In the following table, 10 crystals that contain aluminium are compared by their maximum zone-centre phonon frequency without LO shift and volume per atom. These values come from calculations with LDA in VASP.

```
crystal    structure  max. phonon at Γ, no LO shift (cm⁻¹)  volume per atom (Å³)
AlAg3          Fm-3m                                 206.6                 15.77
ZnAl2      CdI2 type                                 275.8                 15.23
AlInAs2          R3m                                 352.7                 24.88
NbAl3         I4/mmm                                 363.3                 15.36
Al3Mo         I4/mmm                                 383.1                 14.58
Al2PN            R3m                                 654.5                 14.68
AlInO3           R32                                 686.3                 10.33
AlGa2N3        P-3m1                                 712.5                  8.83
AlGaAu2O4       R-3m                                 738.7                 11.23
TaAlO4          Cmmm                                 858.7                 10.14
```

In most cases, a crystal with a larger volume per atom has a lower maximum zone-centre phonon frequency without LO shift. AlInAs2 and AlAg3 go against this tendency. AlInAs2 has the larger volume per atom of the two (24.88 Å³ against 15.77 Å³), but its maximum zone-centre phonon frequency without LO shift (352.7 cm⁻¹) is higher than that of AlAg3 (206.6 cm⁻¹). For the crystals that contain oxygen, 3 in total, the mean maximum zone-centre phonon frequency without LO shift is 761.2 cm⁻¹. For the rest it is 421.2 cm⁻¹. With LDA, the volumes usually come out a little smaller than the measured values, so the densities are a little too high.